The table lists the volume per atom and elastic constant C12 of 13 crystals of three elements, all calculated with MACE-MPA-0 in MACE.

```
crystal           structure  volume per atom (Å³)  C12 (GPa)
ZrFe6Si6             P6/mmm                  12.2     116.35
Mn2Ni3Pt3              P4mm                  13.5     163.59
WTeO6                  P4mm                  14.1     197.11
LiTaRu2             Heusler                  14.4     104.26
NbAlRu2              P4/mmm                  14.9     173.55
SrPd4O8                R-3m                  15.6     156.86
CdRe3Ge2             P6/mmm                  18.2     125.71
LaCu3S3                 R-3                  19.1      39.42
GaIn3Pt2              P-4m2                  21.7      63.62
Zr6TiTe2              P-62m                  21.9      83.47
CuAu5Sn6              P-3m1                  23.1      68.64
SrHfS3     cubic perovskite                  24.5      38.04
In4Sb3As              P-43m                  34.5      36.36
```

Among these crystals, In4Sb3As has the largest volume per atom, at 34.5 Å³, while ZrFe6Si6 has the smallest, at 12.2 Å³. Crystals with a larger volume per atom mostly have a lower elastic constant C12. Compare NbAlRu2 and ZrFe6Si6. Although the volume per atom of NbAlRu2 is larger (14.9 Å³ against 12.2 Å³), its elastic constant C12 (173.55 GPa) is higher than the 116.35 GPa of ZrFe6Si6.